This table holds calculated density of states at the Fermi level, shear modulus, bulk modulus and Poisson's ratio of 8 crystals of two elements. Method: PBE, program: CP2K.

| crystal | structure | DOS at the Fermi level (states/eV per atom) | shear modulus (GPa) | bulk modulus (GPa) | Poisson's ratio |
|---|---|---|---|---|---|
| GeTe | rock salt | 0.01 | 41.07 | 48.06 | 0.1675 |
| Ge3C | R3m | 0.14 | 52.56 | 81.56 | 0.2348 |
| Ti3Ag | Cu3Au type | 2.28 | 15.87 | 112.37 | 0.4326 |
| NiS | rock salt | 0.70 | 51.82 | 132.63 | 0.3272 |
| YB6 | Pm-3m | 0.12 | 77.93 | 170.57 | 0.3002 |
| NbW | Cmmm | 0.60 | 80.34 | 233.14 | 0.3455 |
| NbN | WC type | 0.11 | 208.47 | 311.32 | 0.2247 |
| WN | WC type | 0.51 | 167.76 | 378.67 | 0.3083 |

Of all crystals here, Ti3Ag has the highest density of states at the Fermi level and GeTe the lowest. Where the density of states at the Fermi level is higher, the Poisson's ratio is usually higher too. An exception: Ge3C has a higher density of states at the Fermi level than YB6 (0.14 states/eV per atom against 0.12 states/eV per atom), while its Poisson's ratio is lower (0.2348 against 0.3002).